### Distance to the site's neighbours and change in volume per atom for point defects in crystals that contain germanium

Below you will find 12 point defects in crystals that contain germanium. Their distance to the site's neighbours and change in volume per atom were computed with PET-OMat-S in UPET.

| crystal | crystal structure | defect | mean distance to neighbours (Å) | change in volume (%) |
|---|---|---|---|---|
| MgGeO3 | R-3 | S-doped, cell of 40 atoms | 2.2818 | 3.79 |
| ZrHfGe2O8 | I-4 | Nb-doped, cell of 24 atoms | 1.9186 | 1.81 |
| Ti4Si7Ge | C2 | 14.3% Al | 2.7188 | 1.72 |
| Si3GeO8 | C2/m | 4.17% N | 1.8428 | 0.55 |
| Si5Ge2 | Cm | 25% As | 2.4572 | 0.15 |
| Ge | P6_3/mmc | Al-doped, cell of 32 atoms | 2.4798 | 0.06 |
| Si3Ge5 | Cm | 8.33% P | 2.4478 | 0.03 |
| Si5GeN8 | I-4 | O-doped, cell of 28 atoms | 1.8491 | -0.13 |
| SiGe | R3m | 12.5% Mn, +2.4% biaxial strain in the (0001) plane | 2.4080 | -0.31 |
| Si2GeC | Pmc2_1 | 25% P | 2.3340 | -1.46 |
| GeSb2Te4 | R3m | P-doped, cell of 28 atoms | 2.6640 | -2.60 |
| Si6Ge7Sn | C2 | 8.33% B | 2.1509 | -3.02 |

Sorting by distance to the site's neighbours does not bring any clear order into change in volume per atom for this set. S-doped MgGeO3 comes out on top in change in volume per atom, at 3.79 %, while Si6Ge7Sn with 8.33% B sits at the bottom with -3.02 %.